**Table of effective electron mass and band gap for crystals that contain aluminium**

We calculated the effective electron mass and band gap of 9 crystals that contain aluminium with PBEsol+D3, using SIESTA 5.4.2. The table collects the results. Structure relaxation was done separately, with PBE. Mean atomic mass comes straight from the formula, not from the calculations. Measured band gaps are usually larger than those calculated with PBEsol+D3.

| crystal | structure | mean atomic mass (u) | electron mass (mₑ) | band gap (eV) |
|---|---|---|---|---|
| Al2In4As5P | P1 | 76.57 | 0.03 | 0.404 |
| AlGa2AsP2 | P3m1 | 50.55 | 0.10 | 1.138 |
| Al5GaN6 | P31m | 24.06 | 0.30 | 3.689 |
| AlGa3O6 | Cm | 33.21 | 0.25 | 2.279 |
| Al4In2As5P | Cm | 61.93 | 0.08 | 1.167 |
| Al6P5N | P31m | 27.56 | 0.38 | 1.438 |
| AlB5P5N | P31m | 20.83 | 0.33 | 0.438 |
| Al4B2P5N | P1 | 24.87 | 0.47 | 1.027 |
| Al2Ga2P3N | Pm | 37.54 | 0.18 | 0.984 |

The effective electron mass ranges from 0.03 mₑ for Al2In4As5P up to 0.47 mₑ for Al4B2P5N. Crystals with a higher mean atomic mass mostly have a smaller effective electron mass.

Compare Al6P5N and Al5GaN6. The mean atomic mass of Al6P5N is higher, 27.56 u against 24.06 u, but its effective electron mass is larger: 0.38 mₑ against 0.30 mₑ. The 3 crystals that contain arsenic have a mean effective electron mass of 0.07 mₑ. The others average 0.32 mₑ.